## Memo on elastic constant C13, bulk modulus and elastic constant C44 of crystals that contain zinc

The elastic constant C13, bulk modulus and elastic constant C44 of 8 crystals that contain zinc are tabulated below. I obtained them from calculations with rev-vdW-DF2, carried out in VASP. Unlike the calculated columns, the mean atomic mass needs nothing beyond the formula.

| crystal | mean atomic mass (u) | C13 (GPa) | bulk modulus (GPa) | C44 (GPa) |
|---|---|---|---|---|
| ZnSnSeS (R3m) | 74 | 11.49 | 27.1 | 4 |
| MgZn3I8 (P-3m1) | 103 | 7.31 | 19.9 | 5 |
| Mg3ZnI8 (P-3m1) | 96 | 6.93 | 18.3 | 6 |
| ZnSnS2 (R3m) | 62 | 9.60 | 27.4 | 8 |
| ZnPbO2 (P4mm) | 76 | 20.36 | 42.0 | 9 |
| MgZnCl4 (P-4m2) | 39 | 13.08 | 18.2 | 10 |
| Zn3H4O5 (P-3m1) | 23 | 21.89 | 65.0 | 22 |
| ZnO (P4_2/mnm) | 41 | 113.91 | 125.1 | 31 |

Crystals with a higher elastic constant C13 tend to have a higher bulk modulus as well, though not in every case. Not every crystal fits. Compared with MgZn3I8, MgZnCl4 has a higher elastic constant C13 (13.08 GPa versus 7.31 GPa) but a lower bulk modulus (18.2 GPa versus 19.9 GPa).

Averaged over the 3 crystals that contain oxygen, the bulk modulus is 77.4 GPa, against 22.2 GPa for the rest. No crystal in the table exceeds ZnO in bulk modulus (125.1 GPa), and none falls below MgZnCl4 (18.2 GPa).